This table covers 13 crystals of space group P6_3mc that contain carbon. Its columns hold the volume per atom and density, which we obtain from LDA calculations in VASP 6.6.1. The formula gives the mean atomic mass directly, independent of the calculations.

```
crystal,mean atomic mass (u),volume per atom (Å³),density (g/cm³)
SnC,65.4,15.82,6.86
ZrTiC2,40.8,13.73,4.93
HfC,95.3,13.89,11.38
TiAlWC,67.7,12.94,8.69
SiC,20.0,10.22,3.26
NbCrAlC,46.0,12.37,6.17
TiNbC2,41.2,12.15,5.63
CrAlMoC,46.7,11.76,6.60
WC,97.9,11.73,13.87
TiSiC2,25.0,11.37,3.65
GePb2C,124.8,24.39,8.49
TiC,29.9,11.25,4.42
NbSiC2,36.3,11.97,5.03
```

On the whole, the crystals with the larger volume per atom also have the higher mean atomic mass. The tendency fails for ZrTiC2 against WC: the volume per atom of ZrTiC2 is larger (13.73 Å³ versus 11.73 Å³), and still its mean atomic mass is lower (40.8 u versus 97.9 u).

The volume per atom is largest for GePb2C and smallest for SiC: 24.39 Å³ against 10.22 Å³. A similar volume per atom does not guarantee a similar mean atomic mass: CrAlMoC and WC give 11.76 Å³ and 11.73 Å³, but 46.7 u and 97.9 u.